For 12 point defects in crystals that contain vanadium, the change in volume per atom and distance to the site's neighbours were calculated with MACE-MPA-0 in MACE, and the table gathers the results.

| crystal | crystal structure | defect | change in volume (%) | mean distance to neighbours (Å) |
|---|---|---|---|---|
| ZrV2 | cubic Laves | 12.5% Hf | -0.3 | 3.0661 |
| V6SnSb | Pm-3 | Bi-doped, cell of 32 atoms | 0.6 | 2.8191 |
| V3Sn | Pm-3n | 12.5% Pb | 0.4 | 2.7999 |
| VPt3 | Cu3Au type | W-doped, cell of 32 atoms | 0.5 | 2.7781 |
| V3Ge | Pm-3n | 8.33% Mo | 1.7 | 2.7663 |
| VPd3 | I4/mmm | 20% W | 0.7 | 2.7626 |
| V | bcc | 12.5% Ti | 3.3 | 2.6086 |
| VSi2 | P6_422 | Zn-doped, cell of 27 atoms | 0.8 | 2.6030 |
| V6Ni16Si7 | Fm-3m | Zn-doped, cell of 29 atoms | 0.8 | 2.2861 |
| Zr2VCoH6 | Amm2 | Hf-doped, cell of 30 atoms | -0.3 | 2.1702 |
| Ta3Nb2VC3 | P3m1 | Ti-doped, cell of 36 atoms | -0.2 | 2.1484 |
| ScVO4 | I4_1/a | Mn-doped, cell of 24 atoms | -2.1 | 1.8626 |

Across the table, changes in volume per atom run from -2.1 % for Mn-doped ScVO4 to 3.3 % for V with 12.5% Ti. Knowing the change in volume per atom of a crystal here says little about its distance to the site's neighbours.